**Computed density of states near the Fermi level and work function for films that contain chromium**

The density of states near the Fermi level and work function reported here for 7 films that contain chromium are calculated values. I obtained them with PBEsol, as implemented in CP2K 2026.2, and list them in the table. For the geometries, I used structures relaxed beforehand with a different method, PBE.

| crystal | crystal structure | film | DOS within 0.2 eV of the Fermi level (states/eV per atom) | work function (eV) |
|---|---|---|---|---|
| Cr3GeSb2(10-10) | – | 10 Å, Ge at the surface | 0.74 | 4.441 |
| Cr3Sb2P(10-10) | – | 10 Å, P at the surface | 0.53 | 4.533 |
| CrTe(10-10) | NiAs type | 3.6 Å | 0.36 | 4.569 |
| MnCrTe2(11-20) | R3m | 4.4 Å | 0.58 | 4.646 |
| Cr3Sb2As(10-10) | – | 10 Å, As at the surface | 0.48 | 4.753 |
| CrSb(10-10) | – | 10 Å, Sb at the surface | 0.41 | 4.848 |
| MnCrB8(100) | C2/m | 8.1 Å | 0.27 | 5.610 |

As a rule, though not without exception, a crystal with a higher density of states near the Fermi level has a smaller work function here. I find a departure from this tendency in Cr3Sb2As(10-10) and CrTe(10-10). The density of states near the Fermi level is 0.48 states/eV per atom for Cr3Sb2As(10-10) and 0.36 states/eV per atom for CrTe(10-10), so it is higher for Cr3Sb2As(10-10), yet the work function of Cr3Sb2As(10-10), 4.753 eV, is larger than the 4.569 eV of CrTe(10-10).